**Calculated density of states near the Fermi level, maximum shift of a host atom, outward shift of the neighbours and maximum atomic spin moment of point defects in crystals that contain manganese**

The table below lists the density of states near the Fermi level, maximum shift of a host atom, outward shift of the neighbours and maximum atomic spin moment of 11 point defects in crystals that contain manganese, all calculated with PBEsol in VASP.

| crystal | crystal structure | defect | DOS within 0.4 eV of the Fermi level (states/eV per atom) | max. shift of a host atom (Å) | mean outward shift of neighbours (Å) | max. spin moment of an atom (μB) |
|---|---|---|---|---|---|---|
| TaMnB4 | R3m | Mn vacancy, +1% biaxial strain in the (0001) plane, cell of 23 atoms | 0.4 | 0.075 | -0.03 | 0.12 |
| MnFeNi | P3m1 | Mn-on-Fe antisite, cell of 27 atoms | 1.4 | 0.012 | 0.00 | 0.22 |
| Mn3Ge | Cu3Au type | Mn vacancy, cell of 31 atoms | 1.1 | 0.033 | -0.02 | 1.90 |
| MnB2 | P6/mmm | Mn-on-B antisite, cell of 24 atoms | 0.5 | 0.285 | 0.09 | 1.92 |
| LaMnSi | P4/nmm | Si vacancy, cell of 23 atoms | 1.0 | 0.116 | -0.12 | 2.16 |
| TaNbMn4 | F-43m | Mn-on-Nb antisite, cell of 24 atoms | 1.4 | 0.065 | -0.04 | 2.71 |
| MnO2 | P4_2/mnm | O vacancy, cell of 23 atoms | 0.3 | 0.146 | 0.09 | 3.00 |
| Mn2As | P4/nmm | Mn vacancy (13-fold site), cell of 23 atoms | 0.7 | 0.080 | 0.01 | 3.02 |
| MnCoNi6 | P4/mmm | Co vacancy, cell of 31 atoms | 1.2 | 0.017 | -0.01 | 3.19 |
| MnNi2Si | Heusler | Si vacancy, cell of 31 atoms | 0.7 | 0.032 | 0.00 | 3.28 |
| MnInO3 | P6_3/mmc | O vacancy (4-fold site), cell of 29 atoms | 0.2 | 0.090 | -0.06 | 3.77 |

The density of states near the Fermi level and the maximum shift of a host atom broadly move in opposite directions: the crystals with a higher density of states near the Fermi level are, for the most part, those with a smaller maximum shift of a host atom. Compare the Mn-on-B antisite in MnB2 with the O vacancy in MnInO3: the Mn-on-B antisite in MnB2 has the higher density of states near the Fermi level, 0.5 states/eV per atom as against 0.2 states/eV per atom, and yet its maximum shift of a host atom (0.285 Å) is larger than that of the O vacancy in MnInO3 (0.090 Å). Of the crystals listed, 3 contain nickel. Their mean density of states near the Fermi level is 1.1 states/eV per atom, against 0.7 states/eV per atom for the others.